The table below lists the maximum atomic spin moment and gap between filled and empty levels of 7 point defects in crystals that contain carbon, all calculated with PBE0 in VASP. Before these calculations, all structures were relaxed with PBEsol.

```
crystal  crystal structure                                                                       defect  max. spin moment of an atom (μB)  gap between filled and empty levels (eV)
SnC3O8                  C2                                                    B-doped, cell of 24 atoms                             0.170                                       0.0
SiPbC2                P3m1                                   Si vacancy (site 2 of 3), cell of 35 atoms                             0.006                                       0.0
MgAl2C2              P-3m1                                                   Sn-doped, cell of 30 atoms                             0.111                                       0.0
Na2PdC2              P-3m1  Pd-on-Na antisite, −2% biaxial strain in the (0001) plane, cell of 30 atoms                             0.489                                       1.2
SiC               wurtzite                            25% Sb, −0.75% biaxial strain in the (0001) plane                             0.354                                       1.5
ZrSiC2              P6_3mc           Lu-doped, +1% biaxial strain in the (0001) plane, cell of 32 atoms                             0.101                                       0.0
TiSi3C4               Pmm2                                   Si vacancy (site 2 of 2), cell of 31 atoms                             0.384                                       1.9
```

The largest maximum atomic spin moment in the table belongs to the Pd-on-Na antisite in Na2PdC2 (0.489 μB), and the smallest to the Si vacancy in SiPbC2 (0.006 μB). A larger gap between filled and empty levels usually goes with a larger maximum atomic spin moment in this table. The trend does not hold for SiC with 25% Sb and the Pd-on-Na antisite in Na2PdC2. Although the gap between filled and empty levels of SiC with 25% Sb is larger (1.5 eV compared with 1.2 eV), its maximum atomic spin moment of 0.354 μB is smaller than the 0.489 μB of the Pd-on-Na antisite in Na2PdC2.